Below are calculated minimum direct gaps for 11 crystals that contain silicon. The method throughout is evGW0@r2SCAN, and the code is VASP. The atomic positions and cell shapes used here were obtained earlier with r2SCAN. No calculation is needed for the mean atomic mass: it follows from the chemical formula.

| crystal | mean atomic mass (u) | minimum direct gap (eV) |
|---|---|---|
| SiSe2 (C222_1) | 62.01 | 3.458 |
| Si4Ge (C2/m) | 36.99 | 1.465 |
| SiC (P6_3mc) | 20.05 | 4.575 |
| Si2PN3 (P2_1) | 21.53 | 3.553 |
| SiS2 (C222_1) | 30.74 | 4.565 |
| Cu4SiGeS6 (P1) | 45.60 | 1.270 |
| Si3GeO8 (Cmmm) | 23.74 | 7.379 |
| TiSi3O8 (Cmmm) | 21.68 | 4.731 |
| ZrTiSi2O8 (Immm) | 26.94 | 3.522 |
| TiSi2C3 (P3m1) | 23.34 | 2.001 |
| SiO2 (C222_1) | 20.03 | 9.343 |

- If you sort by mean atomic mass, you will see the minimum direct gap fall as the mean atomic mass rises for most of the crystals, though not for every one.
- An exception to watch for is SiS2. Its mean atomic mass of 30.74 u is above the 23.34 u of TiSi2C3, and still its minimum direct gap (4.565 eV) is larger than that of TiSi2C3 (2.001 eV).
- Si3GeO8 and Si2PN3 are another exception: Si3GeO8 has the higher mean atomic mass (23.74 u against 21.53 u), yet its minimum direct gap is larger (7.379 eV against 3.553 eV).